The table below lists the entropy at 298 K, minimum direct gap and linear thermal expansion coefficient at 300 K of 12 crystals of two elements, all calculated with PBEsol in VASP 6.6.1.

```
crystal     structure  entropy at 298 K (J/(K·mol of atoms))  minimum direct gap (eV)  linear thermal expansion at 300 K (×10⁻⁶/K)
SiC          wurtzite                                    8.6                    3.848                                            2
BaH2             Pnma                                   19.2                    3.158                                           13
SrI2         fluorite                                   53.5                    2.945                                           27
BeTe         wurtzite                                   26.5                    2.738                                            7
TlBr        rock salt                                   60.9                    1.839                                           36
ScN          P6_3/mmc                                   15.0                    1.043                                            5
OsP4           P2_1/c                                   19.2                    0.957                                            5
Mg3As2          P-3m1                                   31.6                    0.905                                           17
Si3Ge           P-3m1                                   22.8                    0.618                                            3
Si7Ge            Amm2                                   21.1                    0.518                                            3
Ca2Ge    antifluorite                                   36.0                    0.505                                           15
FeS2             Pa-3                                   16.6                    0.360                                            7
```

Knowing the minimum direct gap of a crystal here tells you little about its entropy at 298 K. Among the 3 crystals that contain germanium, the minimum direct gap averages 0.547 eV, while the other crystals average 1.977 eV. The minimum direct gap is largest for SiC (3.848 eV) and smallest for FeS2 (0.360 eV).